For 13 crystals that contain tungsten, the formation energy and volume per atom were calculated with PET-OMat-S in UPET and are given in the table. The mean atomic mass is not a result of the calculations but follows from the formula.

| crystal | formation energy (eV/atom) | mean atomic mass (u) | volume per atom (Å³) |
|---|---|---|---|
| TaW4 (R-3m) | -0.08 | 183.26 | 16.51 |
| RuW3 (Cu3Au type) | 0.25 | 163.15 | 15.72 |
| WMo (Imma) | -0.01 | 139.90 | 15.98 |
| W2Mo3 (C2/m) | -0.01 | 131.11 | 15.94 |
| TaAlW (P-6m2) | 0.19 | 130.59 | 17.00 |
| TaWMo3 (Cm) | -0.07 | 130.53 | 16.29 |
| TaW7N8 (Fmm2) | -0.34 | 98.74 | 10.45 |
| HfWC2 (R-3m) | -0.48 | 96.59 | 11.36 |
| Hf2NbW2N5 (Cm) | -0.92 | 88.76 | 11.06 |
| WSi2 (P6_222) | -0.26 | 80.00 | 13.62 |
| TiWC2 (R-3m) | -0.45 | 63.93 | 10.32 |
| WSiC2 (R3m) | 0.27 | 58.99 | 11.71 |
| CrWB4 (P-6m2) | -0.36 | 46.51 | 8.57 |

TaAlW has the largest volume per atom in the set, 17.00 Å³, while CrWB4 has the smallest volume per atom, 8.57 Å³. In general, the volume per atom is larger where the mean atomic mass is higher. The tendency does not hold for RuW3 and TaAlW. Although RuW3 has a higher mean atomic mass, 163.15 u against 130.59 u, its volume per atom of 15.72 Å³ is smaller than the 17.00 Å³ of TaAlW. Averaged over the 3 crystals that contain molybdenum, the volume per atom is 16.07 Å³. The remaining crystals average 12.63 Å³.